Screening results: band gap, volume per atom and formation energy for crystals of space group P6_3/mmc that contain oxygen

For this screening we calculated the band gap, volume per atom and formation energy of 8 crystals of space group P6_3/mmc that contain oxygen using WC as implemented in SIESTA 5.4.2, and the results are collected in the table.

\begin{tabular}{lrrr}
\hline
crystal & band gap (eV) & volume per atom (Å³) & formation energy (eV/atom) \\
\hline
MgO & 3.1 & 11.342 & -2.78 \\
LiLaO2 & 3.1 & 17.751 & -2.90 \\
LaAgO2 & 2.9 & 19.076 & -2.30 \\
SrO & 2.7 & 19.951 & -2.89 \\
YAgO2 & 2.5 & 16.222 & -2.45 \\
LaCuO2 & 2.5 & 17.798 & -2.39 \\
RbO & 2.1 & 20.531 & -1.15 \\
Zn2AlInO5 & 1.7 & 11.484 & -2.01 \\
\hline
\end{tabular}

The mean band gap is 2.8 eV among the 3 crystals that contain lanthanum and 2.4 eV among the rest. The formation energy and the band gap pull in opposite directions. A higher formation energy usually means a smaller band gap. Not every crystal fits, though. LaAgO2 has a formation energy of -2.30 eV/atom against -2.45 eV/atom for YAgO2, but its band gap, at 2.9 eV, is larger than the 2.5 eV of YAgO2.